## Point defects in crystals that contain oxygen and their maximum atomic spin moment and maximum gap near the Fermi level

Below you'll find 8 point defects in crystals that contain oxygen with their maximum atomic spin moment and maximum gap near the Fermi level. These are calculated values. The method was WC, run in FLEUR. The structures were not relaxed with the method used here. That step was done with PBEsol.

| crystal | crystal structure | defect | max. spin moment of an atom (μB) | max. gap near the Fermi level (eV) |
|---|---|---|---|---|
| Sc2O3 | P-3m1 | 11.1% N | 0.589 | 2.5 |
| SnO2 | P4_2/mnm | Sn vacancy, cell of 23 atoms | 0.564 | 1.2 |
| Ca6PtO8 | Fm-3m | Li interstitial, cell of 31 atoms | 0.433 | 1.4 |
| TiO2 | Imma | 12.5% N, +3% biaxial strain in the (100) plane | 0.481 | 0.8 |
| NiO | R-3m | Li-doped, cell of 28 atoms | 1.322 | 0.6 |
| BaSnO3 | cubic perovskite | 25% Fe | 3.193 | 0.4 |
| ScAlGa2O6 | R3 | 16.7% N | 0.494 | 2.7 |
| ZrHfO4 | P2_1/m | 12.5% F | 0.249 | 3.6 |

ZrHfO4 with 12.5% F has the largest maximum gap near the Fermi level in the table, at 3.6 eV. BaSnO3 with 25% Fe has the smallest, at 0.4 eV. Crystals with a larger maximum gap near the Fermi level mostly have a smaller maximum atomic spin moment. It is a tendency, not a strict rule. Against this, Sc2O3 with 11.1% N has a larger maximum gap near the Fermi level than TiO2 with 12.5% N (2.5 eV against 0.8 eV). Its maximum atomic spin moment, 0.589 μB, is larger than that of TiO2 with 12.5% N, 0.481 μB. Likewise, ScAlGa2O6 with 16.7% N and the Li interstitial in Ca6PtO8 do not follow it. For maximum gap near the Fermi level, ScAlGa2O6 with 16.7% N comes out at 2.7 eV and the Li interstitial in Ca6PtO8 at 1.4 eV, so ScAlGa2O6 with 16.7% N has the larger maximum gap near the Fermi level. For maximum atomic spin moment, ScAlGa2O6 with 16.7% N gives 0.494 μB and the Li interstitial in Ca6PtO8 gives 0.433 μB, so the maximum atomic spin moment of ScAlGa2O6 with 16.7% N is larger.